## Exercise: minimum direct gaps for a set of crystals that contain bromine

The minimum direct gaps of 8 crystals that contain bromine appear in the table that follows. They come from calculations with HSE06, carried out in VASP 6.6.1. All geometries were taken from earlier relaxations with r2SCAN+D3(BJ). Unlike the other columns, the mean atomic mass needs no calculation beyond the formula itself.

\begin{tabular}{lrrr}
\hline
crystal & structure & mean atomic mass (u) & minimum direct gap (eV) \\
\hline
Zn2PBr & P3m1 & 60.41 & 0.76 \\
TiPBr & P3m1 & 52.91 & 2.08 \\
GePbBr6 & P312 & 94.91 & 2.24 \\
TiPbBr6 & P312 & 91.81 & 2.37 \\
SnPbBr6 & P312 & 100.67 & 2.74 \\
HgBr & I4/mmm & 140.25 & 3.39 \\
ZrPbBr6 & P312 & 97.23 & 3.59 \\
SrPbBr4 & P4/nmm & 102.41 & 3.83 \\
\hline
\end{tabular}

Crystals with a larger minimum direct gap tend, on the whole, to have a higher mean atomic mass as well. This does not hold for every pair. Although the minimum direct gap of TiPBr (2.08 eV) is larger than that of Zn2PBr (0.76 eV), the mean atomic mass of TiPBr is lower: 52.91 u against 60.41 u.

Splitting the table, the mean minimum direct gap is 2.95 eV for the 5 crystals that contain lead and 2.08 eV for the remaining ones. Of all the crystals listed, SrPbBr4 has the largest minimum direct gap (3.83 eV) and Zn2PBr the smallest (0.76 eV).